## Table of net spin moment per atom, density of states near the Fermi level and maximum atomic orbital moment for crystals of four elements

Calculations with PBEsol+SOC, run in VASP, provide the net spin moment per atom, density of states near the Fermi level and maximum atomic orbital moment of the 16 crystals of four elements below. The geometries rest on a prior relaxation with PBEsol, a different method from the one used for the values. The calculations do not produce the mean atomic mass. The formula alone determines it.

```
crystal	mean atomic mass (u)	net moment per atom (μB)	DOS within 0.2 eV of the Fermi level (states/eV per atom)	max. orbital moment of an atom (μB)
CoPdPtRu (Pmmm)	115	0.61	1.5	0.091
Co3Ni2IrRu2 (Pmmm)	86	0.69	1.2	0.066
AlCoNiIr (Pmmm)	84	0.35	1.2	0.072
Fe2Ni2Pd5Si (P4/mmm)	79	0.85	1.1	0.087
AlFeNiIr (Pmmm)	83	0.86	0.9	0.091
SrEuTi2O6 (I-42m)	43	0.67	0.8	0.555
FeCoPdPt (Pmmm)	104	1.35	0.7	0.091
FeCoNiPt (Pmmm)	92	1.36	0.7	0.080
Gd4BiSbN4 (P4/mmm)	102	2.50	0.6	0.016
LaMnPO (P4/nmm)	60	0.32	0.6	0.015
SrVNiAs2 (I-4m2)	69	0.20	0.5	0.009
MnAlNiIr (Pmmm)	83	1.08	0.5	0.033
LaTiAl2O6 (P-3m1)	34	0.10	0.4	0.013
SrReTeO6 (P312)	55	0.10	0.4	0.157
Gd4BiSbO4 (P4/mmm)	102	2.77	0.2	0.030
MnHgSeS (P3m1)	92	1.24	0.1	0.015
```

- Compare FeCoPdPt and Gd4BiSbN4. Their mean atomic masses almost agree, 104 u against 102 u, but their net spin moments per atom differ clearly, 1.35 μB against 2.50 μB.
- The mean atomic mass and the net spin moment per atom mostly rise together: a higher mean atomic mass usually comes with a larger net spin moment per atom.
- Against the trend, the net spin moment per atom of CoPdPtRu is smaller than that of MnAlNiIr, 0.61 μB against 1.08 μB, although its mean atomic mass is higher, 115 u against 83 u.